I ran HSE06 calculations in PySCF for 21 crystals that contain tin, and the table collects the resulting minimum direct gaps. I used crystal structures that had already been relaxed with PBEsol. Unlike the other values, the mean atomic mass comes straight from the chemical formula.

```
crystal                     mean atomic mass (u)  minimum direct gap (eV)
GeSnTe2 (Cm)                              111.63                     0.23
Ge2SnTe3 (P-3m1)                          107.80                     0.27
SnPbTeSe (R3m)                            133.12                     0.39
ZnSnSb2 (I-42d)                           106.90                     0.46
SnPbTe2 (R-3m)                            145.28                     0.61
KSnAs (P6_3mc)                             77.58                     1.00
CsSnBr3 (cubic perovskite)                 98.27                     1.10
KSnP (P6_3mc)                              62.93                     1.66
ZrSnSe4 (I-4)                              87.64                     1.80
GeSnSe4 (I-4)                              84.54                     2.04
TiPtSn (half-Heusler)                     120.55                     2.29
SnC (wurtzite)                             65.36                     2.73
SnC (P6_3mc)                               65.36                     2.73
SiSnS4 (I-4)                               45.84                     3.27
SnPbO3 (P4mm)                              74.78                     3.39
SnPbO3 (Amm2)                              74.78                     3.61
K2GeSnO4 (C2)                              41.69                     3.74
SnPbO3 (cubic perovskite)                  74.78                     3.76
HfSnO4 (Cmmm)                              60.20                     3.84
GeSnO3 (Amm2)                              47.87                     3.86
SnSiO4 (F-43m)                             35.13                     4.63
```

Of all the crystals in the table, SnSiO4 has the largest minimum direct gap, 4.63 eV. The smallest minimum direct gap, 0.23 eV, belongs to GeSnTe2. I see a general tendency for the mean atomic mass to be lower when the minimum direct gap is larger. It is a tendency, not a law. TiPtSn and KSnAs break the pattern. With 2.29 eV, TiPtSn has the larger minimum direct gap (against 1.00 eV for KSnAs), while its mean atomic mass of 120.55 u is higher than the 77.58 u of KSnAs. I found another exception in SnPbO3 (P4mm) and KSnP. Although SnPbO3 (P4mm) has the larger minimum direct gap of the two, 3.39 eV versus 1.66 eV, its mean atomic mass is higher: 74.78 u against 62.93 u for KSnP. The 7 crystals that contain oxygen have a mean minimum direct gap of 3.83 eV, the others one of 1.47 eV.